The minimum direct gap, electron affinity and layer spacing of sheets that contain chlorine

The table below lists the minimum direct gap, electron affinity and layer spacing of 17 sheets that contain chlorine, all calculated with r2SCAN+D3(BJ) in VASP 6.6.1.

```
crystal                     form  minimum direct gap (eV)  electron affinity (eV)  layer spacing (Å)
InSb2S4Cl               2 layers                      1.9                     4.3             5.6911
BiClO                   2 layers                      3.7                     4.6             7.4638
GaTeCl                  2 layers                      2.8                     4.2             7.2747
Cd3Br4Cl2               2 layers                      3.9                     3.8             6.2460
ZrNCl                   2 layers                      2.5                     4.7             9.2209
ZnCdBr2Cl2              2 layers                      4.1                     3.5             6.1238
YCl3                    2 layers                      5.4                     3.3             5.9942
ScCl3                   2 layers                      4.3                     4.2             5.9066
ZnGeCl6                 2 layers                      3.0                     5.0             5.8847
ScAlCl6                 2 layers                      4.3                     4.0             5.8654
CaMg2Cl6                2 layers                      6.1                     2.4             5.8545
Bi2BrClO2               2 layers                      3.3                     4.7             7.9267
Zn3CdCl8                2 layers                      4.9                     3.2             5.8909
AlClO                   2 layers                      7.1                     1.3             7.7694
CdCl2       parallel, Cl over Cd                      4.5                     3.9             5.8874
Cd2I3Cl                 2 layers                      2.5                     4.1             6.8863
MgCl2                   4 layers                      6.7                     1.8             5.8365
```

The minimum direct gap and the electron affinity largely run against each other here: a larger minimum direct gap usually comes with a smaller electron affinity. BiClO and Cd2I3Cl run against this pattern. BiClO has the larger minimum direct gap (3.7 eV vs. 2.5 eV), and still its electron affinity, 4.6 eV, is larger than the 4.1 eV found for Cd2I3Cl. At the top end of the electron affinity values sits ZnGeCl6 with 5.0 eV. At the bottom end is AlClO with 1.3 eV.